**Gap between filled and empty levels and maximum atomic spin moment of point defects in crystals that contain oxygen**

This entry gives gap between filled and empty levels and maximum atomic spin moment for 10 point defects in crystals that contain oxygen. The values come from r2SCAN calculations in the unnamed plane-wave code. The calculations use structures relaxed beforehand with PBEsol.

| crystal | crystal structure | defect | gap between filled and empty levels (eV) | max. spin moment of an atom (μB) |
|---|---|---|---|---|
| ScFeO3 | R32 | O vacancy (next to 2 Fe and 2 Sc), cell of 39 atoms | 0.2 | 3.78 |
| Ca2Ti2MnO8 | C2/m | F interstitial, cell of 27 atoms | 0.0 | 2.32 |
| ZrO2 | Pca2_1 | Zr vacancy, cell of 23 atoms | 0.0 | 0.85 |
| ZrHf3O8 | Amm2 | Hf vacancy (site 1 of 2), cell of 23 atoms | 0.8 | 0.73 |
| Ta2O5 | Cmmm | 5% N, +0.8% biaxial strain in the (001) plane | 1.7 | 0.58 |
| ScGaIn2O6 | R3 | Sc vacancy, cell of 39 atoms | 0.0 | 0.51 |
| GaCuO2 | Pna2_1 | Ga vacancy, cell of 31 atoms | 0.1 | 0.39 |
| Al2GaInO6 | Cm | Hg-doped, cell of 40 atoms | 0.3 | 0.27 |
| InGaZnO4 | R3m | Cd-doped, cell of 28 atoms | 0.0 | 0.25 |
| WMoO6 | P4cc | V-doped, cell of 32 atoms | 0.0 | 0.16 |

There is no clear link between gap between filled and empty levels and maximum atomic spin moment here.